### Calculated mean nearest-neighbour distance, formation energy and density of crystals of space group P4/nmm

For 12 crystals of space group P4/nmm, mean nearest-neighbour distance, formation energy and density were computed. The method was PET-OMat-S, and the program was UPET 0.3.1. The table shows the results. No calculation is needed for the mean atomic mass. The formula gives it.

```
crystal   mean nearest-neighbour distance (Å)  mean atomic mass (u)  formation energy (eV/atom)  density (g/cm³)
YTiSn                                    2.98                    85                      -0.548            5.835
NaCuTe                                   2.87                    71                      -0.485            5.169
NaCuS                                    2.59                    40                      -0.630            3.885
NaCuSe                                   2.70                    55                      -0.598            4.783
PtSi                                     2.43                   112                      -0.594           12.413
KMgAs                                    2.99                    46                      -0.677            2.782
TiGe                                     2.60                    60                      -0.422            6.037
ScAgC2                                   1.82                    44                       0.161            5.699
CeCuSb2                                  2.93                   112                      -0.649            7.833
TaPt                                     2.71                   188                      -0.622           18.410
SmBiTe                                   3.21                   162                      -1.057            8.620
NbCr2WN2                                 2.07                    68                      -0.432           10.245
```

ScAgC2 has the highest formation energy in the table, 0.161 eV/atom. The lowest formation energy belongs to SmBiTe, with -1.057 eV/atom. Sorted by mean nearest-neighbour distance, the crystals show a mostly falling formation energy. A crystal with a larger mean nearest-neighbour distance usually has a lower formation energy.

Compare YTiSn and NaCuS. For YTiSn, the mean nearest-neighbour distance is 2.98 Å, for NaCuS it is 2.59 Å. So the mean nearest-neighbour distance of YTiSn is larger. But the formation energy of YTiSn, -0.548 eV/atom, is higher than that of NaCuS, -0.630 eV/atom. NaCuTe and NaCuSe likewise do not follow the tendency. For NaCuTe, the mean nearest-neighbour distance is 2.87 Å. For NaCuSe, it is 2.70 Å. The formation energy is -0.485 eV/atom for NaCuTe and -0.598 eV/atom for NaCuSe. So NaCuTe has the larger mean nearest-neighbour distance, but its formation energy is higher.